**Point defects in crystals that contain chlorine compared by change in volume per atom and maximum gap near the Fermi level**

This table gives calculated values of the change in volume per atom and maximum gap near the Fermi level for 7 point defects in crystals that contain chlorine, obtained with PBEsol in GPAW.

| crystal | crystal structure | defect | change in volume (%) | max. gap near the Fermi level (eV) |
|---|---|---|---|---|
| CsRbAgSbCl6 | F-43m | As-doped, cell of 40 atoms | -1.8 | 0.897 |
| Cs2NaAlCl6 | Fm-3m | Cu-doped, cell of 40 atoms | 0.6 | 3.256 |
| LiAgCl2 | R3m | Te-doped, cell of 28 atoms | 1.9 | 1.866 |
| BaCl2 | Pnma | 6.25% Te | 3.4 | 2.909 |
| BaSrCl4 | P4/mmm | 12.5% Cs | 1.2 | 5.006 |
| CaCl2 | Pnnm | Na-doped, cell of 24 atoms | 0.3 | 5.384 |
| LiCl | R-3m | 6.25% S, +1% biaxial strain in the (111) plane | -0.8 | 5.042 |

Sorted by change in volume per atom, the crystals show no systematic order in maximum gap near the Fermi level. Na-doped CaCl2 has the largest maximum gap near the Fermi level in the table (5.384 eV). The smallest maximum gap near the Fermi level is found for As-doped CsRbAgSbCl6 (0.897 eV).